Crystals that contain iron, calculated net spin moment per atom and degree of spin polarisation near the Fermi level

The following net spin moment per atom and degree of spin polarisation near the Fermi level values were obtained from FLEUR MaX-R8.1 calculations with LDA (VWN). The set comprised 13 crystals that contain iron. The crystal structures had been relaxed with PBEsol beforehand. Unlike the other columns, the mean atomic mass came directly from the composition.

| crystal | structure | net moment per atom (μB) | degree of spin polarisation (%) | mean atomic mass (u) |
|---|---|---|---|---|
| Fe3Ni2 | I4/mmm | 1.80 | 67.5 | 56.98 |
| FeCoNiPd | Pmmm | 1.37 | 58.2 | 69.97 |
| Fe2Ni3Pd3 | Pm | 1.03 | 57.6 | 75.88 |
| ZrFe2Sn2 | I4/mmm | 0.98 | 52.2 | 88.07 |
| Fe3Si | Cu3Au type | 1.44 | 42.2 | 48.91 |
| Mn3Fe5 | Cmm2 | 1.53 | 38.0 | 55.50 |
| YFe2Ge2 | I4/mmm | 0.14 | 35.1 | 69.17 |
| FeNi | Pmmn | 1.52 | 32.9 | 57.27 |
| Fe3Sn | P6_3/mmc | 1.59 | 20.3 | 71.56 |
| TiFe2BiO6 | R3 | 0.02 | 12.1 | 46.45 |
| Fe7Mo | Im-3m | 1.70 | 9.3 | 60.86 |
| VFeAs2 | Pmn2_1 | 0.50 | 5.5 | 64.16 |
| Fe7W | Im-3m | 1.69 | 2.6 | 71.84 |

Sorting the entries by mean atomic mass did not bring any order into the degree of spin polarisation near the Fermi level. Fe3Ni2 (56.98 u) and FeNi (57.27 u) were nearly equal in mean atomic mass. The degree of spin polarisation near the Fermi level, however, was 67.5 % for Fe3Ni2 and 32.9 % for FeNi.